Crystals of three elements and their mean nearest-neighbour distance, minimum direct gap and density

This page gathers mean nearest-neighbour distance, minimum direct gap and density for 9 crystals of three elements. None of these numbers are measured. They come from r2SCAN calculations run in VASP 6.6.1.

| crystal | structure | mean nearest-neighbour distance (Å) | minimum direct gap (eV) | density (g/cm³) |
|---|---|---|---|---|
| K3IO | Pm-3m | 2.8700 | 1.581 | 2.90 |
| Zr3HfSe8 | P-43m | 2.6676 | 0.834 | 6.27 |
| LiBeSb | P6_3mc | 2.5634 | 1.469 | 4.48 |
| Re2MoSe4 | P1 | 2.5279 | 1.392 | 8.60 |
| AlGa5P6 | Cm | 2.3588 | 1.800 | 3.83 |
| YWN3 | C2/c | 1.9253 | 2.872 | 6.88 |
| Cd2SiO4 | I-42d | 1.8041 | 2.117 | 5.44 |
| MgB2C2 | P-3m1 | 1.7851 | 3.495 | 3.16 |
| GeSnO4 | P-6m2 | 1.7681 | 2.819 | 2.88 |

On the whole, a larger mean nearest-neighbour distance goes with a smaller minimum direct gap in this table. Expect some exceptions. Not every pair follows this. For K3IO the mean nearest-neighbour distance is 2.8700 Å and the minimum direct gap is 1.581 eV. For Re2MoSe4 they are 2.5279 Å and 1.392 eV. So the larger mean nearest-neighbour distance here comes with the larger minimum direct gap. The minimum direct gap ranges from 0.834 eV for Zr3HfSe8 up to 3.495 eV for MgB2C2.